# Results for crystals that contain rhodium: density of states near the Fermi level and Fermi velocity

For 14 crystals that contain rhodium I computed the density of states near the Fermi level and Fermi velocity with LAK in VASP 6.6.1. The table gives the results. Before these calculations, the structures were relaxed with PBEsol. Only the mean atomic mass is not a calculated quantity here, since it follows from the formula.

\begin{tabular}{lrrr}
\hline
crystal & mean atomic mass (u) & DOS within 0.2 eV of the Fermi level (states/eV per atom) & mean Fermi velocity (×10⁵ m/s) \\
\hline
AlCoRh (P3m1) & 62.94 & 0.496 & 4.3 \\
NiRhRu (I4mm) & 87.56 & 1.176 & 3.9 \\
Co3Rh (R-3m) & 69.93 & 0.817 & 4.1 \\
AlFePtRh (Pmmm) & 95.20 & 0.572 & 3.5 \\
InCuAgRh (Pmmm) & 97.29 & 0.217 & 7.3 \\
Al2NiRh (P4/mmm) & 53.89 & 0.409 & 4.8 \\
Cu3Rh (Cmmm) & 73.39 & 0.666 & 4.1 \\
AlRh3 (P-6m2) & 83.93 & 1.117 & 3.2 \\
NiRh2 (I4/mmm) & 88.17 & 1.465 & 4.0 \\
MnGaRh2 (Heusler) & 82.62 & 0.498 & 3.8 \\
MnRh2Ge (Heusler) & 83.35 & 0.251 & 6.5 \\
Al3Rh (P-6m2) & 45.96 & 0.455 & 5.4 \\
LuMnRh2 (Heusler) & 108.93 & 0.355 & 4.6 \\
AlRhIr (P3m1) & 107.37 & 0.752 & 3.9 \\
\hline
\end{tabular}

Most crystals with a higher Fermi velocity have a lower density of states near the Fermi level. An exception to this tendency: Co3Rh has a Fermi velocity of 4.1 ×10⁵ m/s, above the 3.8 ×10⁵ m/s of MnGaRh2, but its density of states near the Fermi level (0.817 states/eV per atom) is higher than that of MnGaRh2 (0.498 states/eV per atom). I find a further exception in AlFePtRh and NiRh2. For AlFePtRh I get a Fermi velocity of 3.5 ×10⁵ m/s and a density of states near the Fermi level of 0.572 states/eV per atom, whereas NiRh2, with the higher Fermi velocity of 4.0 ×10⁵ m/s, has a density of states near the Fermi level of 1.465 states/eV per atom, which is higher. Of all entries, NiRh2 shows the highest density of states near the Fermi level, at 1.465 states/eV per atom, while the lowest density of states near the Fermi level belongs to InCuAgRh, at 0.217 states/eV per atom. Split by whether they contain nickel, the crystals give mean densities of states near the Fermi level of 1.017 states/eV per atom (the 3 that do) and 0.563 states/eV per atom (the rest).